# Electron affinity, ionisation energy and band gap calculated for films that contain aluminium

Using GPAW 26.7.0 with PBE0@PBE, we computed the electron affinity, ionisation energy and band gap of 17 films that contain aluminium, and the table reports the results. The calculations start from structures that had been relaxed with PBE.

```
crystal             crystal structure                    film  electron affinity (eV)  ionisation energy (eV)  band gap (eV)
Al5GaN6(10-10)                   P31m                   9.4 Å                   2.403                     7.1            4.7
GaAlN2(010)                        Cm                   7.9 Å                   2.906                     7.0            4.1
Al2GaInN4(010)                     Cm                   8.1 Å                   3.451                     6.7            3.2
AlGaInN3(11-20)                  P3m1                   9.9 Å                   3.894                     6.5            2.6
AlGa2InP4(010)                     Cm                   4.0 Å                   3.067                     6.5            3.4
Al2AsP(010)                        Cm                  11.9 Å                   3.849                     6.3            2.5
Al2Ga3As5(100)                   Imm2                   4.1 Å                   3.102                     6.2            3.1
Al2BN3(100)                    Cmc2_1                  13.4 Å                   1.431                     6.2            4.7
AlInAs2(11-20)                    R3m                   4.2 Å                   3.038                     6.1            3.1
AlAs(110)                 zinc blende                  12.2 Å                   3.794                     6.1            2.3
Al2SeS(100)                    Pmn2_1                  11.2 Å                   3.469                     6.1            2.6
Al3In2N5(11-20)                     –  8 Å, In at the surface                   3.574                     6.0            2.4
AlGa2As2P(11-20)                 P3m1                   8.0 Å                   3.496                     6.0            2.5
Al2SbP(11-20)                     R3m                   8.3 Å                   3.640                     5.8            2.2
Al2CS(11-20)                      R3m                   6.9 Å                   3.136                     5.8            2.7
Al2InSb3(11-20)                  P3m1                   4.5 Å                   3.131                     5.7            2.6
Al2GaB3P3N3(10-10)               P31m                  14.3 Å                   2.907                     5.7            2.8
```

A mean band gap of 3.5 eV is found for the 7 crystals that contain nitrogen, compared with 2.7 eV for the rest. In general, the electron affinity is smaller where the band gap is larger, with some exceptions. An example that departs from the trend is AlGaInN3(11-20). Its band gap of 2.6 eV lies above the 2.4 eV of Al3In2N5(11-20), yet its electron affinity is larger: 3.894 eV against 3.574 eV.